Lattice parameter a, density, density of states near the Fermi level and Fermi velocity across crystals with the Heusler structure

For 10 crystals with the Heusler structure, PBEsol calculations in GPAW yield the lattice parameter a, density, density of states near the Fermi level and Fermi velocity shown in the table.

```
crystal,a (Å),density (g/cm³),DOS within 0.2 eV of the Fermi level (states/eV per atom),mean Fermi velocity (×10⁵ m/s)
AuPd2Ge,6.28,12.9,0.57,6.360
Ni2AuGe,5.93,12.3,0.59,5.746
Cu2PdSn,6.14,10.1,0.33,9.734
Co2CuSn,5.86,9.9,0.85,2.504
MnRh2Si,5.93,9.2,0.51,3.767
GaFe2Co,5.69,8.7,1.13,2.664
ZnCo2C,5.32,8.6,0.74,1.953
Sc2ZnPt,6.54,8.3,0.56,4.485
NbMn2Al,5.94,7.3,0.75,2.362
MnGa2Si,6.27,6.0,0.82,3.955
```

In general, where the Fermi velocity is higher, the lattice parameter a is larger too. One exception is Cu2PdSn compared with Sc2ZnPt. Its Fermi velocity is higher (9.734 ×10⁵ m/s against 4.485 ×10⁵ m/s), while its lattice parameter a is smaller (6.14 Å against 6.54 Å). Ni2AuGe also breaks the pattern. It has the higher Fermi velocity (5.746 ×10⁵ m/s against 3.955 ×10⁵ m/s for MnGa2Si), yet its lattice parameter a is smaller (5.93 Å against 6.27 Å). Averaged over the 3 crystals that contain cobalt, the lattice parameter a is 5.62 Å. The other crystals average 6.15 Å. The lattice parameter a ranges from 5.32 Å for ZnCo2C up to 6.54 Å for Sc2ZnPt.